For 9 crystals that contain aluminium, this entry gives volume per atom and minimum direct gap as obtained from WC calculations in GPAW.

```
crystal,structure,volume per atom (Å³),minimum direct gap (eV)
ScAlN2,R-3m,9.75,2.5
YAl2N3,P-3m1,10.30,1.4
LaYAl2O6,P4/mmm,10.40,3.5
ScAl2Ga3N6,P-4m2,11.75,2.4
ScAlGa2N4,P3m1,12.06,2.4
Al2BAsP2,I-4m2,17.99,0.7
GaAlAs2,R3m,22.99,0.8
AlIn3As4,P-43m,26.64,0.2
AlSb,wurtzite,29.06,1.0
```

Crystals with a larger minimum direct gap tend to have a smaller volume per atom. Compared with Al2BAsP2, AlSb has a larger minimum direct gap, 1.0 eV against 0.7 eV. Even so, its volume per atom of 29.06 Å³ is larger than that of Al2BAsP2, 17.99 Å³.

Split by whether they contain nitrogen, the crystals give mean volumes per atom of 10.96 Å³ for the 4 that do and 21.42 Å³ for the others. Between ScAlN2, at 9.75 Å³, and AlSb, at 29.06 Å³, lie all other volumes per atom of the table.